**Table of calculated band gap, electron affinity and ionisation energy: sheets that contain selenium**

We calculate the band gap, electron affinity and ionisation energy of 8 sheets that contain selenium with rev-vdW-DF2, using CP2K, and collect the values in the table below. A relaxation with PBE+D3(BJ) precedes these calculations and supplies the crystal structures.

| crystal | form | band gap (eV) | electron affinity (eV) | ionisation energy (eV) |
|---|---|---|---|---|
| Bi5SbTe8Se | single layer | 0.8 | 4.39 | 5.237 |
| GaSe | 2 layers | 1.4 | 4.24 | 5.600 |
| Pt2SnSe6 | single layer | 1.0 | 4.51 | 5.534 |
| ReSeS | 2 layers | 1.3 | 4.06 | 5.323 |
| ZrSe3 | single layer | 0.2 | 5.20 | 5.438 |
| PtSnSe4 | 2 layers | 0.7 | 4.82 | 5.482 |
| MoSe2 | single layer | 1.6 | 3.87 | 5.439 |
| Pt3SnSe6S2 | 2 layers | 0.6 | 4.81 | 5.445 |

Crystals with a larger band gap mostly have a smaller electron affinity. Counter to this tendency, the electron affinity of GaSe (4.24 eV) is larger than that of ReSeS (4.06 eV), even though the band gap of GaSe is larger (1.4 eV vs 1.3 eV). The band gap ranges from 0.2 eV for ZrSe3 to 1.6 eV for MoSe2.